### Crystals of two elements: calculated volume per atom and formation energy

What follows is a table of 13 crystals of two elements together with their volume per atom and formation energy, each value calculated with r2SCAN+D3(BJ) in VASP.

```
crystal    structure  volume per atom (Å³)  formation energy (eV/atom)
NbTe2      CdI2 type                 26.81                       -0.50
BiI      zinc blende                 51.71                        0.53
CsBr       rock salt                 47.82                       -2.18
SrGe2      CdI2 type                 24.98                       -0.59
WSe3          P6/mmm                 31.79                        0.20
RuS2        P6_3/mmc                 17.70                       -0.28
PtS2        P6_3/mmc                 18.25                        0.11
PtAs2          P-3m1                 18.15                       -0.22
LaTe2         P4/nmm                 31.70                       -1.65
Sb2Se5          C2/m                 32.56                       -0.10
CuS        rock salt                 14.02                       -0.24
CdSe       NiAs type                 22.93                       -0.62
PtBi2           P31m                 25.90                       -0.22
```

- Among all entries, BiI shows the largest volume per atom and CuS the smallest volume per atom, with values of 51.71 Å³ and 14.02 Å³ respectively.
- No clear connection between the formation energy and the volume per atom can be seen in these results.
- A mean volume per atom of 16.66 Å³ is found for the 3 crystals that contain sulfur, and one of 31.43 Å³ for the remaining crystals.